This entry gives band gaps for 16 crystals of space group I-42m. The values come from WC calculations in GPAW. Geometries were not relaxed here. They were taken from a relaxation with PBEsol. Mean atomic mass comes from the formula alone, not from the calculations. Measured band gaps are usually larger than those from WC. Not every crystal here is known to be makeable. Some are only hypothetical.

| crystal | mean atomic mass (u) | band gap (eV) |
|---|---|---|
| CdCu2SnS4 | 60.81 | 0.00 |
| AlGa2InAs4 | 72.62 | 0.46 |
| CoCu2SnS4 | 54.12 | 0.00 |
| Ta3GeO8 | 61.96 | 0.00 |
| AlGa2InP4 | 50.64 | 1.46 |
| Li3BiO4 | 36.72 | 1.43 |
| Li3VO4 | 16.97 | 3.98 |
| BaSrTa2N2O4 | 67.89 | 0.42 |
| Al4Sb2AsP | 57.17 | 0.61 |
| MnCu2SnS4 | 53.62 | 0.00 |
| NaLaTi2O6 | 35.36 | 2.11 |
| LaYAl2O6 | 37.78 | 3.62 |
| Hf3TiS8 | 69.98 | 0.63 |
| Zr3GeO8 | 39.52 | 3.91 |
| Li3PO4 | 14.47 | 5.96 |
| Hf3SnS8 | 75.89 | 0.96 |

Crystals that contain lithium number 3. On average their band gap is 3.79 eV. For the remaining crystals it is 1.09 eV. A larger band gap mostly goes with a lower mean atomic mass in this table. An example that breaks the trend is Hf3SnS8, whose band gap of 0.96 eV is larger than the 0.00 eV of CoCu2SnS4, but whose mean atomic mass of 75.89 u is higher than the 54.12 u of CoCu2SnS4. Hf3TiS8 and MnCu2SnS4 also break the trend. Hf3TiS8 has the larger band gap (0.63 eV against 0.00 eV), but its mean atomic mass of 69.98 u is higher than the 53.62 u of MnCu2SnS4.